## Crystals of space group P-3m1: mean nearest-neighbour distance, formation energy and Fermi velocity

For 7 crystals of space group P-3m1, the table gives mean nearest-neighbour distance, formation energy and Fermi velocity as calculated with PBEsol in VASP 6.6.1.

| crystal | mean nearest-neighbour distance (Å) | formation energy (eV/atom) | mean Fermi velocity (×10⁵ m/s) |
|---|---|---|---|
| AgAu2 | 2.8566 | −0.0348 | 12.796 |
| CrFeBi2 | 2.7226 | 0.4106 | 2.589 |
| NiCuSb2 | 2.5640 | −0.1809 | 7.337 |
| MnCo2 | 2.4009 | 0.0461 | 2.830 |
| Zr2BC | 2.3693 | −0.6003 | 5.163 |
| CoNiS2 | 2.2960 | −0.4052 | 3.100 |
| CrFeP2 | 2.2536 | −0.5543 | 2.300 |

The formation energy ranges from −0.6003 eV/atom for Zr2BC to 0.4106 eV/atom for CrFeBi2. As a rule, where the formation energy is higher, the mean nearest-neighbour distance is larger too. One exception is CrFeBi2. Its formation energy is higher than that of AgAu2, 0.4106 eV/atom against −0.0348 eV/atom, but its mean nearest-neighbour distance is smaller, 2.7226 Å against 2.8566 Å.